Computed formation energy and effective electron mass for selected crystals of three elements

The table below listed the formation energy and effective electron mass of 11 crystals of three elements, all calculated with PBE in VASP 6.6.1.

```
crystal	structure	formation energy (eV/atom)	electron mass (mₑ)
NaLi7O4	R-3m	-1.51	0.5
Al3As2P	C222	-0.53	0.3
Al4Sb3As	P-43m	-0.22	0.2
AlIn5P6	Cm	-0.29	0.1
Na2SO	P31m	-1.02	0.5
AlGaO3	R32	-2.40	0.3
CuScO2	R-3m	-2.38	0.7
CuCrO2	R-3m	-1.44	0.7
Mg7Te5Se2	R3m	-0.96	0.2
Na2SO4	Fddd	-1.82	0.5
Al3Sb2As	P3m1	-0.24	0.1
```

The highest formation energy in the table belonged to Al4Sb3As, at -0.22 eV/atom, while AlGaO3 had the lowest formation energy, at -2.40 eV/atom. The table showed a tendency for the formation energy to be lower in crystals whose effective electron mass was larger. This did not hold for CuCrO2 and AlGaO3. Although the effective electron mass was larger for CuCrO2 (0.7 mₑ) than for AlGaO3 (0.3 mₑ), the formation energy of CuCrO2 (-1.44 eV/atom) was higher than that of AlGaO3 (-2.40 eV/atom). Averaged over the 6 crystals that contain oxygen, the formation energy was -1.76 eV/atom. The remaining crystals averaged -0.45 eV/atom.